Listed here are 8 nitrogen interstitials together with their maximum shift of a host atom and defect formation energy, which were obtained from PET-OMat-S calculations in UPET 0.3.1.

```json
[
  {"crystal": "GaBSbN", "crystal structure": "P3m1", "defect": "N interstitial, cell of 37 atoms", "max. shift of a host atom (Å)": 0.8, "defect formation energy (eV)": 0.46},
  {"crystal": "Sb", "crystal structure": "R-3m", "defect": "N interstitial, cell of 33 atoms", "max. shift of a host atom (Å)": 0.5, "defect formation energy (eV)": 2.21},
  {"crystal": "YbC6", "crystal structure": "P6_3/mmc", "defect": "N interstitial, cell of 57 atoms", "max. shift of a host atom (Å)": 0.4, "defect formation energy (eV)": -0.53},
  {"crystal": "B2PN", "crystal structure": "Cm", "defect": "N interstitial, cell of 37 atoms", "max. shift of a host atom (Å)": 0.4, "defect formation energy (eV)": 1.86},
  {"crystal": "CaRh2", "crystal structure": "cubic Laves", "defect": "N interstitial, cell of 25 atoms", "max. shift of a host atom (Å)": 0.4, "defect formation energy (eV)": 0.22},
  {"crystal": "AuPt", "crystal structure": "R-3m", "defect": "N interstitial, cell of 33 atoms", "max. shift of a host atom (Å)": 0.2, "defect formation energy (eV)": 2.09},
  {"crystal": "Si2GeN4", "crystal structure": "P2_1/m", "defect": "N interstitial, cell of 29 atoms", "max. shift of a host atom (Å)": 0.2, "defect formation energy (eV)": 4.96},
  {"crystal": "Rh", "crystal structure": "fcc", "defect": "N interstitial, cell of 28 atoms", "max. shift of a host atom (Å)": 0.1, "defect formation energy (eV)": 1.43}
]
```

For these entries, knowing the defect formation energy does not allow the maximum shift of a host atom to be judged in any clear way. With 0.8 Å, the N interstitial in GaBSbN shows the largest maximum shift of a host atom in the table, while the smallest maximum shift of a host atom, 0.1 Å, belongs to the N interstitial in Rh.

All defects are treated as neutral. Their energies are given for atoms exchanged with the pure elements.